## Band gap, Debye temperature and volume per atom of crystals of three elements

The table lists the band gap, Debye temperature and volume per atom of 9 crystals of three elements. All values were calculated with PBEsol+D3(BJ)-ATM in the unnamed code.

\begin{tabular}{lrrrr}
\hline
crystal & structure & band gap (eV) & elastic Debye temperature (K) & volume per atom (Å³) \\
\hline
HgZnTe2 & P-4m2 & 0.18 & 169.55 & 30.0 \\
Zn3HgTe4 & P-43m & 0.78 & 193.81 & 28.5 \\
CaMg2Bi2 & P-3m1 & 0.59 & 227.15 & 28.2 \\
CaMg2Sb2 & P-3m1 & 0.62 & 297.58 & 26.6 \\
NaMgAs & P4/nmm & 1.19 & 325.82 & 21.6 \\
NaMgP & P4/nmm & 1.83 & 423.87 & 20.2 \\
ZrGeO4 & I-4m2 & 3.15 & 474.32 & 12.3 \\
YAlO3 & Imma & 4.36 & 677.35 & 9.9 \\
YAlO3 & cubic perovskite & 2.83 & 809.80 & 9.8 \\
\hline
\end{tabular}

The order by volume per atom is the exact reverse of the order by Debye temperature. There is no exception.